Net spin moments per atom for a set of crystals of two elements

Below are net spin moments per atom of 9 crystals of two elements, calculated with PBEsol using SIESTA. The crystal structures were relaxed beforehand with PBE. Unlike the other columns, the mean atomic mass needs no calculation beyond the formula.

| crystal | mean atomic mass (u) | net moment per atom (μB) |
|---|---|---|
| NiO (rock salt) | 37 | 0.80 |
| Co2Ag3 (R-3m) | 88 | 0.69 |
| CrSn2 (Fddd) | 96 | 0.50 |
| NiPt (P4/nmm) | 127 | 0.46 |
| AlFe (CsCl type) | 41 | 0.36 |
| MnS (NiAs type) | 43 | 0.00 |
| CoPt (R-3m) | 127 | 0.00 |
| NiO (NiAs type) | 37 | 0.00 |
| MnTe (NiAs type) | 91 | 0.00 |

The net spin moment per atom and the mean atomic mass of these crystals vary independently, as far as the table shows.